### Calculated density, mean nearest-neighbour distance and band gap of crystals with the zinc-blende structure that contain selenium

Calculated values of density, mean nearest-neighbour distance and band gap for 6 crystals with the zinc-blende structure that contain selenium are collected in the table. All calculations used r2SCAN+D3(BJ) and were run in GPAW.

| crystal | density (g/cm³) | mean nearest-neighbour distance (Å) | band gap (eV) |
|---|---|---|---|
| MgSe | 3.31 | 2.56 | 3.410 |
| BeSe | 4.31 | 2.23 | 3.094 |
| ZnSe | 5.39 | 2.44 | 1.971 |
| CdSe | 5.62 | 2.64 | 1.058 |
| HgSe | 7.91 | 2.67 | 0.000 |
| GaSe | 4.42 | 2.63 | 0.000 |

The band gap broadly decreases as the density increases across the table. Compared with GaSe, CdSe has a higher density (5.62 g/cm³ against 4.42 g/cm³) but a larger band gap (1.058 eV against 0.000 eV), contrary to the trend. Along the series ZnSe 1.971 eV, CdSe 1.058 eV, HgSe 0.000 eV, only one element changes, moving down a group, and the band gap falls at each step.